For 15 crystals of space group I4/mmm that contain platinum, the volume per atom, density of states near the Fermi level and formation energy were calculated with r2SCAN. The calculations were run in the unnamed plane-wave code, and the results are collected in the table below.

| crystal | volume per atom (Å³) | DOS within 0.2 eV of the Fermi level (states/eV per atom) | formation energy (eV/atom) |
|---|---|---|---|
| Al2NiPt | 13.224 | 0.40 | -0.845 |
| TaPt2 | 16.154 | 0.38 | -0.811 |
| NbAl5Pt2 | 15.306 | 0.39 | -0.689 |
| ZrPt8 | 15.721 | 0.88 | -0.546 |
| AlCu3Pt4 | 13.590 | 0.37 | -0.481 |
| NbPt8 | 15.426 | 0.84 | -0.415 |
| Al4Pt | 15.391 | 0.36 | -0.395 |
| Fe2PdPt5 | 14.650 | 0.70 | -0.278 |
| Ta8Pt | 17.606 | 0.67 | -0.210 |
| MnCo5Pt2 | 12.604 | 0.53 | -0.181 |
| Cu3Pt | 12.525 | 0.32 | -0.144 |
| Ag3Pt | 16.648 | 0.27 | -0.013 |
| Au3Pt | 16.915 | 0.30 | 0.027 |
| PtRhIr2 | 14.330 | 1.24 | 0.049 |
| PtRhRu2 | 13.963 | 1.18 | 0.052 |

No clear trend connects the density of states near the Fermi level with the formation energy here. The 4 crystals that contain aluminium have a mean formation energy of -0.603 eV/atom. For the others, the mean is -0.225 eV/atom.